Each row is one of 10 films that contain gallium. The columns give the mean nearest-neighbour distance and band gap. These are calculated values, obtained with PBEsol in the unnamed code.

```
crystal,crystal structure,film,mean nearest-neighbour distance (Å),band gap (eV)
Li2Ga(010),–,"9 Å, Li at the surface",2.6887,0.00
CaGa2(10-10),P6_3/mmc,11.5 Å,2.7922,0.00
MgGa3Ni4(10-10),R-3m,4.7 Å,2.3650,0.00
GaInSbN(11-20),R3m,5.8 Å,2.1333,0.00
GaBi(110),zinc blende,11.2 Å,2.7284,0.00
AlGaAu(001),–,"9 Å, Ga at the surface",2.7363,0.00
AlGa4Sb5(11-20),R3m,8.7 Å,2.6409,0.56
AlGa4SbAs4(010),Cm,4.1 Å,2.4204,1.47
GaN(110),zinc blende,14.6 Å,1.9189,1.55
GaAlN2(100),P-4m2,7.9 Å,1.8705,1.81
```

- CaGa2(10-10) has the largest mean nearest-neighbour distance in the table, 2.7922 Å. GaAlN2(100) has the smallest mean nearest-neighbour distance, 1.8705 Å.
- Crystals with a larger mean nearest-neighbour distance mostly have a smaller band gap. There are exceptions.
- AlGa4Sb5(11-20) is an exception. Its mean nearest-neighbour distance is larger than that of GaInSbN(11-20) (2.6409 Å against 2.1333 Å). Yet its band gap is larger: 0.56 eV against 0.00 eV.